This entry collects density of states near the Fermi level, mean nearest-neighbour distance and work function for 7 films with (0001) faces that contain rhenium. None of the values is measured: I calculated all of them in VASP 6.6.1 with PBE.

<table>
<tr><th>crystal</th><th>crystal structure</th><th>film</th><th>DOS within 0.2 eV of the Fermi level (states/eV per atom)</th><th>mean nearest-neighbour distance (Å)</th><th>work function (eV)</th></tr>
<tr><td>Fe3Re(0001)</td><td>P6_3/mmc</td><td>4.0 Å</td><td>1.3</td><td>2.3930</td><td>5.06</td></tr>
<tr><td>Re(0001)</td><td>P6_3/mmc</td><td>4.5 Å</td><td>0.9</td><td>2.5889</td><td>4.74</td></tr>
<tr><td>CoNiRe6(0001)</td><td>–</td><td>9 Å, Co at the surface</td><td>1.0</td><td>2.5891</td><td>5.29</td></tr>
<tr><td>NiRe3(0001)</td><td>P6_3/mmc</td><td>8.7 Å</td><td>0.6</td><td>2.5905</td><td>5.32</td></tr>
<tr><td>NiPdRe6(0001)</td><td>–</td><td>9 Å, Pd at the surface</td><td>0.6</td><td>2.6035</td><td>5.30</td></tr>
<tr><td>NiPtRe6(0001)</td><td>–</td><td>9 Å, Pt at the surface</td><td>0.6</td><td>2.6099</td><td>5.38</td></tr>
<tr><td>ReTc(0001)</td><td>–</td><td>9 Å, Re at the surface</td><td>0.8</td><td>2.6205</td><td>5.04</td></tr>
</table>

Where one crystal has a larger mean nearest-neighbour distance than another, its density of states near the Fermi level is usually lower. Compare ReTc(0001) and NiRe3(0001). Although the mean nearest-neighbour distance of ReTc(0001) (2.6205 Å) is larger than that of NiRe3(0001) (2.5905 Å), the density of states near the Fermi level of ReTc(0001) (0.8 states/eV per atom) is higher than that of NiRe3(0001) (0.6 states/eV per atom). A mean density of states near the Fermi level of 0.7 states/eV per atom for the 4 crystals that contain nickel stands against a mean of 1.0 states/eV per atom for all others.